Crystals of space group Cm that contain oxygen compared by lattice parameter a, effective electron mass and effective hole mass

The table below holds calculated values of lattice parameter a, effective electron mass and effective hole mass for 7 crystals of space group Cm that contain oxygen. All of them come from PBE+D3(BJ) runs in VASP 6.6.1.

```json
[
  {"crystal": "ZnSnO2", "a (Å)": 14.03, "electron mass (mₑ)": 0.206, "hole mass (mₑ)": 0.4},
  {"crystal": "ZnSn5O6", "a (Å)": 10.84, "electron mass (mₑ)": 0.311, "hole mass (mₑ)": 0.7},
  {"crystal": "MgSnO2", "a (Å)": 14.25, "electron mass (mₑ)": 0.448, "hole mass (mₑ)": 1.0},
  {"crystal": "CdSnO2", "a (Å)": 14.79, "electron mass (mₑ)": 0.172, "hole mass (mₑ)": 0.3},
  {"crystal": "MgSn5O6", "a (Å)": 10.81, "electron mass (mₑ)": 0.315, "hole mass (mₑ)": 0.9},
  {"crystal": "Zn4S3O", "a (Å)": 13.55, "electron mass (mₑ)": 0.167, "hole mass (mₑ)": 0.4},
  {"crystal": "CdSn5O6", "a (Å)": 10.33, "electron mass (mₑ)": 0.437, "hole mass (mₑ)": 1.1}
]
```

- Zn4S3O shows the smallest effective electron mass, 0.167 mₑ, and MgSnO2 the largest, 0.448 mₑ.
- Crystals with a larger effective hole mass mostly have a larger effective electron mass as well.
- Zn4S3O breaks the pattern relative to CdSnO2. Its effective hole mass is larger (0.4 mₑ against 0.3 mₑ), and still its effective electron mass is smaller (0.167 mₑ against 0.172 mₑ).
- We split the table: the 3 crystals that contain zinc average 0.228 mₑ in effective electron mass, the others 0.343 mₑ.